**Density and volume per atom of crystals of space group P4/mmm that contain platinum**

VASP calculations at the MS2 level gave the density and volume per atom of 6 crystals of space group P4/mmm that contain platinum shown in the table. The column of mean atomic mass is derived from the formula of each crystal rather than calculated.

```
crystal,mean atomic mass (u),density (g/cm³),volume per atom (Å³)
PdPt,150.75,17.060,14.7
AgPt,151.48,16.000,15.7
ZnPt,130.23,15.580,13.9
Hg2Pt,198.75,15.150,21.8
MnPt,125.01,14.630,14.2
Al3Ni2Pt,65.57,8.685,12.5
```

The volume per atom and the mean atomic mass tend to increase together: crystals with a larger volume per atom mostly have a higher mean atomic mass. The trend is broken by MnPt and ZnPt. With 14.2 Å³, MnPt has a larger volume per atom than ZnPt with 13.9 Å³, but the mean atomic mass of MnPt (125.01 u) is lower than that of ZnPt (130.23 u). Hg2Pt has the largest volume per atom (21.8 Å³) and Al3Ni2Pt the smallest (12.5 Å³).